Record of density, mean nearest-neighbour distance and band gap for crystals with the half-Heusler structure

Runs in VASP with r2SCAN+rVV10 gave the density, mean nearest-neighbour distance and band gap of the 9 crystals with the half-Heusler structure listed in the table. The column for mean atomic mass came from the chemical formula alone, not from any calculation.

```
crystal	mean atomic mass (u)	density (g/cm³)	mean nearest-neighbour distance (Å)	band gap (eV)
TiPdGe	76	7.310	2.558	0.8
TiPtGe	105	10.012	2.571	1.1
CoSiGe	53	6.614	2.352	0.0
VFeBi	105	10.315	2.546	0.6
TiCoAs	61	7.031	2.407	1.5
CoWSi	90	10.747	2.386	0.0
InNiSn	97	8.358	2.662	0.0
TiNiGe	60	6.738	2.430	0.7
NbRuSi	74	7.261	2.545	0.0
```

No clear tendency linked the mean nearest-neighbour distance to the band gap among these crystals. The 4 crystals that contain titanium had a mean band gap of 1.0 eV. The others had a mean of 0.1 eV.